This table holds the mean nearest-neighbour distance, density and minimum direct gap of 10 crystals that contain indium, calculated with PBEsol in CP2K 2026.2. I did not calculate the mean atomic mass. It is fixed by the formula of each crystal.

| crystal | mean nearest-neighbour distance (Å) | density (g/cm³) | mean atomic mass (u) | minimum direct gap (eV) |
|---|---|---|---|---|
| LiInTe2 (I-42d) | 2.7588 | 4.74 | 94.2 | 1.3 |
| AlInAs2 (Pmn2_1) | 2.5156 | 4.66 | 72.9 | 0.5 |
| K2NaInAs2 (Ibam) | 2.9982 | 3.48 | 61.0 | 0.7 |
| AlIn2P3 (P3m1) | 2.4627 | 4.02 | 58.3 | 1.1 |
| AlIn3N4 (P-43m) | 2.0189 | 6.19 | 53.4 | 0.5 |
| AlIn3O6 (R3) | 2.0072 | 6.60 | 46.7 | 1.6 |
| Al3In2P5 (R3m) | 2.4078 | 3.41 | 46.5 | 1.6 |
| NbInO4 (P-4m2) | 2.0301 | 6.67 | 45.3 | 2.2 |
| NbInO4 (Cmmm) | 2.0115 | 6.00 | 45.3 | 1.9 |
| LiInO2 (P6_3/mmc) | 1.8823 | 4.67 | 38.4 | 1.8 |

- Sorting by mean atomic mass roughly reverses the order by minimum direct gap, since higher mean atomic masses tend to come with smaller minimum direct gaps.
- LiInTe2 and AlIn3N4 go against this. LiInTe2 has the higher mean atomic mass of the two, 94.2 u compared with 53.4 u, but its minimum direct gap, 1.3 eV, is larger than the 0.5 eV of AlIn3N4.
- Mean minimum direct gap: 1.9 eV for the 4 crystals that contain oxygen, 1.0 eV for the others.